**Minimum optical phonon frequency and bulk modulus across crystals that contain iron**

Minimum optical phonon frequency and bulk modulus, calculated with SevenNet-0 in SevenNet, for 11 crystals that contain iron. Values are below.

\begin{tabular}{lrr}
\hline
crystal & min. optical phonon at Γ (cm⁻¹) & bulk modulus (GPa) \\
\hline
Sc3FeBC3 (Cm) & 150.63 & 153.8 \\
ZrFe2 (cubic Laves) & 136.06 & 147.1 \\
Fe2CoPdB2 (Cm) & 125.00 & 222.7 \\
FeCoNi6 (Cmmm) & 123.77 & 188.7 \\
Fe2SiGe (P2\_1) & 100.78 & 137.5 \\
Fe3NiB4 (Pmn2\_1) & 97.28 & 245.5 \\
Fe5Ni3 (C222) & 95.13 & 126.6 \\
Ga2FeCo (Pmc2\_1) & 66.09 & 104.4 \\
Fe3Co7 (Amm2) & 63.55 & 129.3 \\
Fe4Ni5Pt (P2/m) & 60.46 & 184.7 \\
MnFeNiPt (P2/m) & -39.91 & 187.2 \\
\hline
\end{tabular}

Minimum optical phonon frequency runs from -39.91 cm⁻¹ for MnFeNiPt up to 150.63 cm⁻¹ for Sc3FeBC3. No clear link between bulk modulus and minimum optical phonon frequency in this table. Fe4Ni5Pt and MnFeNiPt have nearly the same bulk modulus (184.7 GPa and 187.2 GPa). Their minimum optical phonon frequencies differ clearly: 60.46 cm⁻¹ and -39.91 cm⁻¹. 3 crystals contain boron. Their mean minimum optical phonon frequency is 124.30 cm⁻¹. The others average 75.74 cm⁻¹.

Negative values in the phonon table are imaginary frequencies. The structure is not stable in this form.